**A table of mean nearest-neighbour distance, minimum optical phonon frequency, density and elastic constant C33 for crystals that contain tantalum**

Using PET-OMat-S in UPET, we calculated the mean nearest-neighbour distance, minimum optical phonon frequency, density and elastic constant C33 of 10 crystals that contain tantalum, and the results are listed below.

| crystal | mean nearest-neighbour distance (Å) | min. optical phonon at Γ (cm⁻¹) | density (g/cm³) | C33 (GPa) |
|---|---|---|---|---|
| Ba2ScTaO6 (P4/mmm) | 2.190 | -110.38 | 6.872 | 224 |
| Ba2TaBiS6 (R-3) | 2.626 | -68.04 | 5.331 | 72 |
| Ta2Ag (I4/mcm) | 2.681 | 32.33 | 14.289 | 309 |
| HfTa2CrN4 (P3m1) | 1.989 | 50.32 | 10.370 | 333 |
| HfTa2Nb2N5 (R3m) | 2.212 | 67.73 | 11.921 | 320 |
| Ta2Al5Rh (P4/mmm) | 2.720 | 67.78 | 7.803 | 199 |
| ZrTa5C6 (P-3m1) | 2.244 | 71.78 | 12.867 | 487 |
| ScTaPd2Ge2 (R3m) | 2.599 | 73.44 | 8.615 | 212 |
| Sc2Ta2Al3 (P6/mmm) | 2.730 | 100.26 | 6.882 | 265 |
| TaNi6Si4 (P-6m2) | 2.304 | 105.23 | 8.127 | 280 |

- The table spans elastic constant C33 values from 72 GPa for Ba2TaBiS6 up to 487 GPa for ZrTa5C6.
- Crystals with a higher elastic constant C33 tend to have a higher density as well, though there are exceptions.
- Exceptions exist. Take Ba2ScTaO6: its elastic constant C33, 224 GPa, is higher than that of Ta2Al5Rh, 199 GPa. Yet its density, 6.872 g/cm³, is lower than that of Ta2Al5Rh, 7.803 g/cm³.
- The same happens with HfTa2CrN4 and Ta2Ag: HfTa2CrN4 has a higher elastic constant C33 than Ta2Ag (333 GPa vs. 309 GPa) but a lower density (10.370 g/cm³ vs. 14.289 g/cm³).

Any negative entry among the phonon frequencies below marks an imaginary frequency, which tells us this form of the structure is not stable. Calculations of this kind say nothing about whether all these crystals can be made. Some of them exist only as predictions.